VASP was used to calculate net spin moment per atom, layer spacing and band gap at the rev-vdW-DF2 level for 7 sheets that contain tin, and the table reports the values obtained.

```
crystal	net moment per atom (μB)	layer spacing (Å)	band gap (eV)
MnSnCl6	0.6	5.8887	1.1
NiSnBr6	0.2	6.1852	1.1
MnSnP2S6	0.5	6.4943	1.0
MoSn2S6	0.0	5.7060	0.0
VSnSe2S2	0.1	5.8113	0.0
CoSnCl6	0.4	5.8441	0.0
CuSn3O4	0.1	4.8290	0.0
```

The data show a tendency for a larger layer spacing to go with a larger band gap. The tendency does not hold for MnSnP2S6 compared with MnSnCl6. Although the layer spacing of MnSnP2S6 is larger (6.4943 Å against 5.8887 Å), its band gap, 1.0 eV, is smaller than the 1.1 eV of MnSnCl6. MnSnCl6 and CoSnCl6 have nearly the same layer spacing (5.8887 Å and 5.8441 Å) but clearly different band gaps (1.1 eV and 0.0 eV). The largest value of layer spacing is found for MnSnP2S6, the smallest for CuSn3O4. The two values are 6.4943 Å and 4.8290 Å.